## Calculated effective electron mass, maximum zone-centre phonon frequency without LO shift and formation energy of crystals that contain silver

All of the numbers in the following table come from calculations with PBEsol, run in VASP. They give the effective electron mass, maximum zone-centre phonon frequency without LO shift and formation energy of 7 crystals that contain silver.

| crystal | structure | electron mass (mₑ) | max. phonon at Γ, no LO shift (cm⁻¹) | formation energy (eV/atom) |
|---|---|---|---|---|
| CuAgBrCl | P3m1 | 0.140 | 235.3 | −0.376 |
| NbAg3Te3Se | R3m | 1.019 | 278.6 | −0.249 |
| AgGaS2 | I-42d | 0.134 | 350.5 | −0.522 |
| Al2CuAgSe4 | I-4 | 0.112 | 361.2 | −0.582 |
| KAg2PS4 | I-42m | 0.229 | 514.7 | −0.496 |
| AgPO3 | R-3 | 0.391 | 864.3 | −1.462 |
| AgBF4 | Cmcm | 0.619 | 1048.9 | −2.263 |

In most cases, the crystal with the higher maximum zone-centre phonon frequency without LO shift of a pair is also the one whose formation energy is lower, so one property tends to fall as the other rises. Not every pair follows the trend, however. NbAg3Te3Se has a higher maximum zone-centre phonon frequency without LO shift than CuAgBrCl, with 278.6 cm⁻¹ compared with 235.3 cm⁻¹, but its formation energy of −0.249 eV/atom is higher than the −0.376 eV/atom of CuAgBrCl.